## Computed density and mean nearest-neighbour distance for crystals of two elements

We calculated the density and mean nearest-neighbour distance of 15 crystals of two elements. The calculations used rSCAN and were run in GPAW 26.7.0. Unlike the other columns, the mean atomic mass was not calculated. It is taken from the formula.

| crystal | structure | mean atomic mass (u) | density (g/cm³) | mean nearest-neighbour distance (Å) |
|---|---|---|---|---|
| LuBi | rock salt | 191.97 | 10.7 | 3.10 |
| PtS | P4_2/mmc | 113.57 | 10.1 | 2.32 |
| Ga2Au | antifluorite | 112.14 | 9.8 | 2.64 |
| AuSn2 | fluorite | 144.80 | 9.4 | 2.92 |
| ScAg | CsCl type | 76.41 | 6.4 | 2.96 |
| SnS | rock salt | 75.38 | 5.1 | 2.90 |
| Fe2S3 | R-3c | 41.57 | 5.0 | 2.25 |
| SiGe3 | P3m1 | 61.49 | 4.6 | 2.42 |
| AlN | WC type | 20.49 | 3.9 | 2.07 |
| SrS | rock salt | 59.84 | 3.6 | 3.02 |
| ScN | zinc blende | 29.48 | 3.4 | 2.10 |
| Si2Ge | P-3m1 | 42.93 | 3.4 | 2.37 |
| Rb2Te | antifluorite | 99.51 | 3.2 | 3.71 |
| Si5C | P3m1 | 25.41 | 2.5 | 2.13 |
| TiO2 | P6_222 | 26.62 | 2.2 | 1.81 |

The mean nearest-neighbour distance ranges from 1.81 Å for TiO2 to 3.71 Å for Rb2Te. The mean nearest-neighbour distance and the mean atomic mass tend to rise together. A larger mean nearest-neighbour distance usually comes with a higher mean atomic mass. Compare SrS with PtS. The mean nearest-neighbour distance is 3.02 Å for SrS and 2.32 Å for PtS. The mean atomic mass is 59.84 u for SrS and 113.57 u for PtS, so it is lower for the crystal with the larger mean nearest-neighbour distance. Rb2Te and AuSn2 form one more exception. The mean nearest-neighbour distance is larger for Rb2Te (3.71 Å) than for AuSn2 (2.92 Å). The mean atomic mass, however, is lower for Rb2Te. It is 99.51 u, compared with 144.80 u for AuSn2. AuSn2 and SnS are close in mean nearest-neighbour distance, at 2.92 Å and 2.90 Å. In mean atomic mass they are far apart, at 144.80 u and 75.38 u.